For 10 single layers, LDA calculations in GPAW 26.7.0 yield the minimum direct gap, electron affinity and ionisation energy shown in the table. We relax all structures with rVV10 before these calculations.

```
crystal    minimum direct gap (eV)  electron affinity (eV)  ionisation energy (eV)
BN                             4.5                     1.6                    6.14
SnO                            2.8                     3.2                    5.67
Ge3SnI8                        2.4                     3.9                    5.74
InBiI2Br4                      2.2                     4.6                    6.59
GeS                            1.8                     3.6                    5.25
GeSe                           1.2                     3.8                    4.96
WMoTe4                         1.0                     4.1                    5.06
Al2Ge2Se5                      1.0                     5.4                    5.60
SnSb2Te4                       0.8                     4.7                    5.26
HfIn2Se3                       0.6                     3.9                    4.33
```

BN tops the table in minimum direct gap with 4.5 eV. HfIn2Se3 sits at the bottom with 0.6 eV. Crystals with a higher ionisation energy mostly have a larger minimum direct gap as well. One exception is SnSb2Te4 compared with GeSe. Its ionisation energy is higher (5.26 eV against 4.96 eV), while its minimum direct gap is smaller (0.8 eV against 1.2 eV). The ionisation energy hardly separates SnO (5.67 eV) from Al2Ge2Se5 (5.60 eV), while the minimum direct gap does: 2.8 eV against 1.0 eV. The mean minimum direct gap is 0.9 eV over the 3 crystals that contain selenium and 2.2 eV over the others.